# Computed values for crystals that contain zirconium: minimum direct gap, mean nearest-neighbour distance and formation energy

The minimum direct gap, mean nearest-neighbour distance and formation energy of 10 crystals that contain zirconium are shown below. They were computed with VASP at the HSE06 level.

```json
[
  {"crystal": "ZrIrAs (half-Heusler)", "minimum direct gap (eV)": 1.2, "mean nearest-neighbour distance (Å)": 2.6404, "formation energy (eV/atom)": -1.186},
  {"crystal": "ZrGeO4 (I4_1/a)", "minimum direct gap (eV)": 6.0, "mean nearest-neighbour distance (Å)": 1.8290, "formation energy (eV/atom)": -2.723},
  {"crystal": "ZrO2 (I4_1/amd)", "minimum direct gap (eV)": 5.8, "mean nearest-neighbour distance (Å)": 2.0688, "formation energy (eV/atom)": -3.639},
  {"crystal": "SrZrO3 (I4/mcm)", "minimum direct gap (eV)": 5.3, "mean nearest-neighbour distance (Å)": 2.1929, "formation energy (eV/atom)": -3.460},
  {"crystal": "ZrSnPb2O6 (P4/mmm)", "minimum direct gap (eV)": 3.6, "mean nearest-neighbour distance (Å)": 2.2100, "formation energy (eV/atom)": -1.967},
  {"crystal": "ZrGe2SnO6 (P4/mmm)", "minimum direct gap (eV)": 2.8, "mean nearest-neighbour distance (Å)": 2.1740, "formation energy (eV/atom)": -1.529},
  {"crystal": "ZrO2 (rutile)", "minimum direct gap (eV)": 5.3, "mean nearest-neighbour distance (Å)": 2.1005, "formation energy (eV/atom)": -3.607},
  {"crystal": "MgZrTlIr (F-43m)", "minimum direct gap (eV)": 1.6, "mean nearest-neighbour distance (Å)": 2.8662, "formation energy (eV/atom)": -0.403},
  {"crystal": "Ca2ZrO4 (I4/mmm)", "minimum direct gap (eV)": 5.0, "mean nearest-neighbour distance (Å)": 2.0892, "formation energy (eV/atom)": -3.198},
  {"crystal": "Sr2ZrSnO6 (P4/mmm)", "minimum direct gap (eV)": 4.8, "mean nearest-neighbour distance (Å)": 2.2049, "formation energy (eV/atom)": -2.862}
]
```

Most crystals with a larger mean nearest-neighbour distance show a smaller minimum direct gap. The tendency does not hold for Sr2ZrSnO6 and ZrGe2SnO6. The mean nearest-neighbour distance of Sr2ZrSnO6 is larger: 2.2049 Å against 2.1740 Å. But its minimum direct gap is larger: 4.8 eV against 2.8 eV. Among these crystals, the minimum direct gap is largest for ZrGeO4 and smallest for ZrIrAs. The values are 6.0 eV and 1.2 eV.